The table below lists the density, lattice parameter a and formation energy of 11 crystals of space group P-62m that contain silicon, all of which I calculated with PET-OMat-S in UPET.

```
crystal   density (g/cm³)  a (Å)  formation energy (eV/atom)
PdIrSi              12.51   6.34                       -0.56
NbReSi              11.26   6.85                       -0.50
VNiSi                6.21   6.01                       -0.55
VPtSi               10.47   6.33                       -0.62
HfOsSi              13.90   6.65                       -0.85
TiNiSi               5.66   6.07                       -0.79
VPdSi                7.17   6.38                       -0.48
NbMnSi               6.94   6.46                       -0.59
Ni2Si                7.32   6.41                       -0.54
GaAu6Si2            13.98   7.75                        0.07
HfReSi              13.69   6.96                       -0.78
```

When I compared the lattice parameter a with the density, a larger lattice parameter a was most of the time linked to a higher density. An example that breaks the pattern is NbMnSi compared with PdIrSi. Its lattice parameter a (6.46 Å) is larger than that of PdIrSi (6.34 Å), and still its density (6.94 g/cm³) is lower than the 12.51 g/cm³ of PdIrSi. If I only take the 3 crystals that contain nickel, the mean lattice parameter a is 6.16 Å. The other crystals give a mean of 6.71 Å. PdIrSi and VPdSi have nearly the same lattice parameter a (6.34 Å and 6.38 Å), but their densities are clearly different, at 12.51 g/cm³ and 7.17 g/cm³.